### Outward shift of the neighbours and maximum shift of a host atom calculated for point defects in crystals that contain oxygen

The following table gives the outward shift of the neighbours and maximum shift of a host atom of 19 point defects in crystals that contain oxygen, as calculated in the unnamed plane-wave code with r2SCAN+D3(BJ)-ATM.

| crystal | crystal structure | defect | mean outward shift of neighbours (Å) | max. shift of a host atom (Å) |
|---|---|---|---|---|
| Ba2TiSnO6 | Fm-3m | Sn vacancy, cell of 39 atoms | 0.11 | 0.11 |
| Cd2SnO4 | Pbam | O vacancy (5-fold site), cell of 27 atoms | -0.05 | 0.12 |
| SiGeSn2O8 | P2 | Ge-on-Si antisite, cell of 48 atoms | 0.08 | 0.09 |
| Ba2IrO4 | I4/mmm | O vacancy (next to 2 Ir), cell of 34 atoms | -0.17 | 0.20 |
| Al2O3 | R3m | O vacancy (site 1 of 3), cell of 34 atoms | -0.12 | 0.12 |
| ScZnAlO4 | R3m | O vacancy (next to 1 Al and 3 Zn), −3% biaxial strain in the (0001) plane, cell of 27 atoms | -0.13 | 0.28 |
| MgVO2 | C2/m | V vacancy, cell of 31 atoms | 0.09 | 0.12 |
| Ca2VO3 | C2/m | Ca vacancy, cell of 47 atoms | 0.14 | 0.18 |
| AgCNO | Cmcm | N-on-C antisite, cell of 32 atoms | -0.55 | 0.76 |
| VClO | Pmmn | Cl vacancy, +1.5% biaxial strain in the (001) plane, cell of 23 atoms | 0.27 | 0.28 |
| SbBr3O | C2/m | Br vacancy (site 2 of 3), cell of 29 atoms | 0.18 | 0.18 |
| Na6S5O | P31m | Na vacancy (11-fold site), cell of 35 atoms | 0.58 | 0.61 |
| ThSO | P4/nmm | O vacancy, cell of 23 atoms | 0.05 | 0.05 |
| ZnSn3O4 | P-1 | Sn vacancy (site 3 of 3), cell of 31 atoms | 0.19 | 0.68 |
| Mg2ZnO3 | P-3m1 | O vacancy (next to 6 Mg), cell of 23 atoms | 0.01 | 0.01 |
| Sc2AlInO6 | R3 | In vacancy, cell of 39 atoms | 0.15 | 0.32 |
| Zn2CdO3 | P6_3mc | Zn vacancy (site 1 of 2), cell of 47 atoms | 0.17 | 0.18 |
| CdO | P4_2/mnm | O vacancy, cell of 31 atoms | -0.23 | 0.25 |
| Na3ClO | Pm-3m | Cl vacancy, cell of 39 atoms | 0.04 | 0.04 |

Knowing the maximum shift of a host atom of a crystal in this table says little about its outward shift of the neighbours. The maximum shift of a host atom ranges from 0.01 Å for the O vacancy in Mg2ZnO3 to 0.76 Å for the N-on-C antisite in AgCNO.